These are calculated values, not measured ones: volume per atom and formation energy for 9 crystals that contain oxygen, computed with MACE-MPA-0 using MACE.

```
crystal     structure  volume per atom (Å³)  formation energy (eV/atom)
ZrNbGe2O8       I-4m2                 11.86                      -2.418
Gd2O3            Ia-3                 15.98                      -3.641
SrZrTiPbO6       Pmm2                 14.04                      -2.926
LaYO3              Cm                 15.50                      -3.610
ZnSiO3            R-3                  9.33                      -2.272
ZrGe3O8          P2/m                 10.60                      -2.155
SrCuO2         P4/mmm                 13.59                      -1.854
GeO2               Cc                 17.19                      -1.786
CuSn3O4        P4/mmm                 18.36                      -0.917
```

CuSn3O4 has the highest formation energy in the table at -0.917 eV/atom, and Gd2O3 the lowest formation energy at -3.641 eV/atom. I could not find a consistent link between the formation energy and the volume per atom in these data.